Calculated density and minimum optical phonon frequency for crystals of space group P4/mmm

Below are the density and minimum optical phonon frequency of 12 crystals of space group P4/mmm, each calculated with MACE-MPA-0 using MACE 0.3.16.

| crystal | density (g/cm³) | min. optical phonon at Γ (cm⁻¹) |
|---|---|---|
| Ta3AlRu2 | 13.03 | 66.6 |
| TaNb | 12.25 | 104.8 |
| Fe5Co3Pt2 | 11.11 | 60.2 |
| HfNiGe5 | 7.91 | -71.9 |
| Ba3TiSn2O9 | 6.60 | -276.7 |
| La6InCdC2 | 6.49 | -117.8 |
| TiAl2BiO6 | 6.48 | -286.9 |
| Ba3Ti2SnO9 | 6.28 | -259.5 |
| BaSc2HfO6 | 6.26 | -251.9 |
| HfTi2Ge3O9 | 5.54 | -262.7 |
| Zr2AlAgO6 | 5.00 | -337.9 |
| Sc2TiAlO6 | 4.04 | -233.0 |

- I see a tendency for a higher density to go with a higher minimum optical phonon frequency. It is not without exceptions.
- I note an exception in TiAl2BiO6 and Sc2TiAlO6. The density is 6.48 g/cm³ for TiAl2BiO6 and 4.04 g/cm³ for Sc2TiAlO6, and the minimum optical phonon frequency is -286.9 cm⁻¹ and -233.0 cm⁻¹, so the minimum optical phonon frequency of TiAl2BiO6 is lower.
- TaNb has the highest minimum optical phonon frequency here (104.8 cm⁻¹), while Zr2AlAgO6 has the lowest (-337.9 cm⁻¹).
- Averaged over the 7 crystals that contain oxygen, the minimum optical phonon frequency is -272.7 cm⁻¹, against 8.4 cm⁻¹ for the rest.

I report imaginary phonon frequencies with a minus sign. A structure that has one is not stable in the form shown.